## Selected crystals of space group P3m1 that contain nitrogen and their calculated densities of states near the Fermi level

This table gives calculated values of the densities of states near the Fermi level for 11 crystals of space group P3m1 that contain nitrogen. The calculations used PBE+D3(BJ) and were carried out in VASP 6.6.1. The mean atomic mass requires no calculation of the crystal, since it is fixed by the chemical formula. These calculations make no statement about whether the crystals can all be obtained, and certain of them are known only as computed structures.

```
crystal,mean atomic mass (u),DOS within 0.2 eV of the Fermi level (states/eV per atom)
GaB3PN3,21.9,0.173
AgBiNF,87.5,0.507
AlAgNF,42.0,0.470
Ga2InAs2N,69.7,0.123
Ga2PN,46.1,0.218
InPN2,43.5,0.217
AlSbPN,48.4,0.169
B2PN,16.7,0.147
Al2PN,24.7,0.258
Al2B2AsN3,24.1,0.077
AlGaB2N4,21.8,0.351
```

The highest density of states near the Fermi level in the table belongs to AgBiNF, with 0.507 states/eV per atom. The lowest density of states near the Fermi level is that of Al2B2AsN3, with 0.077 states/eV per atom. The values given here reveal no systematic dependence of the density of states near the Fermi level on the mean atomic mass. GaB3PN3 and AlGaB2N4 have nearly the same mean atomic mass, 21.9 u and 21.8 u, yet their densities of states near the Fermi level differ clearly, at 0.173 states/eV per atom and 0.351 states/eV per atom. In the series B2PN 0.147 states/eV per atom, Al2PN 0.258 states/eV per atom, Ga2PN 0.218 states/eV per atom, a single element is replaced by the next one down its group of the periodic table, but the density of states near the Fermi level neither rises nor falls consistently.